Below are 12 point defects in crystals that contain gallium. Their maximum shift of a host atom and defect formation energy come from calculations with PET-OMAD-S in UPET 0.3.1.

| crystal | crystal structure | defect | max. shift of a host atom (Å) | defect formation energy (eV) |
|---|---|---|---|---|
| K2Ga3 | I4/mmm | K vacancy (16-fold site), cell of 29 atoms | 0.565 | 0.5 |
| La2Al2GaAs | Imm2 | As-on-Ga antisite, cell of 30 atoms | 0.040 | -0.5 |
| Ga4InCu3O8 | Pmm2 | Cu vacancy (site 2 of 3), cell of 31 atoms | 0.469 | 0.3 |
| AlGa5As6 | P3m1 | Al interstitial, cell of 37 atoms | 2.543 | 1.4 |
| AlGa3Sb4 | P-43m | Cu interstitial, cell of 33 atoms | 0.102 | 1.0 |
| K2Mg3Ga3 | R3m | Mg vacancy (next to 4 Ga, 4 K and 6 Mg), cell of 31 atoms | 0.532 | -0.1 |
| AlGaIn2O6 | P-6m2 | Ga-on-In antisite, cell of 30 atoms | 0.133 | -0.4 |
| AlGa4As5 | I-4 | Li interstitial, cell of 31 atoms | 0.061 | -0.6 |
| Al5GaSb2As4 | Cm | Ga-on-Sb antisite (next to 3 Al and 1 Ga), cell of 24 atoms | 0.196 | 1.7 |
| GaIn2Sb2As | P3m1 | In interstitial, cell of 25 atoms | 2.595 | 1.2 |
| AlGa5Ru6 | Pmmm | Al-on-Ga antisite (site 1 of 3), cell of 24 atoms | 0.021 | -0.7 |
| AlGa2P3 | Imm2 | H interstitial, cell of 31 atoms | 0.559 | 1.0 |

The defect formation energy is highest for the Ga-on-Sb antisite in Al5GaSb2As4, at 1.7 eV. It is lowest for the Al-on-Ga antisite in AlGa5Ru6, at -0.7 eV. There is a trend in the table. Crystals with a larger maximum shift of a host atom tend to have a higher defect formation energy.

The trend does not hold for the K vacancy in K2Ga3 and the Ga-on-Sb antisite in Al5GaSb2As4. The K vacancy in K2Ga3 has a maximum shift of a host atom of 0.565 Å and the Ga-on-Sb antisite in Al5GaSb2As4 one of 0.196 Å. Still, the defect formation energy of the K vacancy in K2Ga3 is lower: 0.5 eV against 1.7 eV. Of the crystals in the table, 3 contain antimony. On average, their defect formation energy is 1.3 eV. For the remaining ones it is 0.1 eV.

The defects carry no charge. Their energies count atoms as exchanged with the pure elements.